I calculated formation energy, Debye temperature and Poisson's ratio for 12 crystals that contain germanium with r2SCAN, using the unnamed plane-wave code. The results are collected in the table below.

```
crystal       structure  formation energy (eV/atom)  elastic Debye temperature (K)  Poisson's ratio
SiGeSnO6             P1                       -2.07                            303             0.25
MgZnGe4O10         Amm2                       -1.87                            577             0.33
Zr3TiNi4Ge4       P-43m                       -0.82                            458             0.25
ZnCu2GeSe4        I-42m                       -0.43                            278             0.31
Si7GeC8            P3m1                       -0.26                           1103             0.16
V6GeSn             Pm-3                       -0.23                            177             0.47
NaZnGe           P4/nmm                       -0.13                            263             0.27
TaNbGe             P3m1                        0.02                            238             0.40
Si9GeSn2           P31m                        0.11                            471             0.22
Si6GeSn5           P31m                        0.12                            351             0.23
Mn3Cd2Re3Ge4       Cmmm                        0.16                            330             0.29
GePb2C            P-4m2                        0.96                            177             0.35
```

Crystals with a higher Poisson's ratio mostly have a lower Debye temperature. An exception is MgZnGe4O10: its Poisson's ratio (0.33) is higher than that of SiGeSnO6 (0.25), yet its Debye temperature (577 K) is higher than that of SiGeSnO6 (303 K). I separated the 4 crystals that contain silicon from the rest. Their mean Debye temperature is 557 K, that of the rest 312 K.

Some of these crystals exist only on paper, and calculations like these do not show whether they can all be made.